**Distance to the site's neighbours and change in volume per atom across point defects in crystals that contain iodine**

Here are 9 point defects in crystals that contain iodine with their distance to the site's neighbours and change in volume per atom. The values come from MACE-MPA-0+D3(BJ) calculations run in MACE.

| crystal | crystal structure | defect | mean distance to neighbours (Å) | change in volume (%) |
|---|---|---|---|---|
| Rb2IBr | P4/mmm | Se-doped, cell of 32 atoms | 3.35 | 0.787 |
| SbSeI | Pnma | 12.5% Te | 2.94 | -0.690 |
| BiTeI | P6_3mc | Se-doped, cell of 24 atoms | 2.94 | -0.402 |
| Bi2TeI | R-3m | 12.5% Cl | 2.90 | -0.867 |
| BiI | C2/m | Se-doped, cell of 24 atoms | 2.76 | -1.614 |
| CdI2 | P6_3mc | Se-doped, cell of 24 atoms | 2.70 | -0.633 |
| Sr2IN | R-3m | O-doped, cell of 28 atoms | 2.66 | -0.363 |
| CdHgI2Br2 | P-4m2 | S-doped, cell of 24 atoms | 2.44 | -0.615 |
| NbI2O | C2 | 25% Ta | 1.95 | -0.007 |

Of all the crystals here, NbI2O with 25% Ta has the smallest distance to the site's neighbours, 1.95 Å, and Se-doped Rb2IBr the largest, 3.35 Å. I don't see any clear relation between distance to the site's neighbours and change in volume per atom in this table.